### Calculated maximum atomic spin moment, volume per atom and band gap on the k-point mesh for crystals that contain vanadium

We look at 10 crystals that contain vanadium in this table. The maximum atomic spin moment, volume per atom and band gap on the k-point mesh were calculated with PBE+U, using VASP. A gap below 0.1 eV counts as zero. Unlike the other columns, the mean atomic mass depends only on the formula.

```
crystal     structure  max. spin moment of an atom (μB)  volume per atom (Å³)  gap on the k-point mesh (eV)  mean atomic mass (u)
V3NiP4O16          Pm                              1.90                 11.85                           0.8                    25
Cs2Na2VO4        C2/m                              0.96                 18.75                           1.3                    47
VCrO3F           Cmcm                              2.94                 10.75                           0.8                    28
V2FeCu3O6        C2/m                              4.26                 11.91                           1.2                    37
Cs2VO3F          Pnma                              0.00                 23.72                           3.8                    55
RbVInO4          Imm2                              0.94                 20.99                           0.8                    45
NaTi2VF11        C2/m                              2.61                 13.41                           0.6                    25
NaVW2O8          P2/c                              1.88                 12.41                           2.2                    47
BaV4Mn3O12         P1                              4.56                 11.08                           0.2                    35
MgV2CoO7           C2                              2.67                 13.97                           2.1                    27
```

BaV4Mn3O12 has the largest maximum atomic spin moment in the table, at 4.56 μB. Cs2VO3F has the smallest maximum atomic spin moment, at 0.00 μB. In most cases a larger maximum atomic spin moment goes with a smaller volume per atom. Take MgV2CoO7 and V3NiP4O16. The maximum atomic spin moment of MgV2CoO7 is larger, 2.67 μB against 1.90 μB. But its volume per atom is larger, 13.97 Å³ against 11.85 Å³.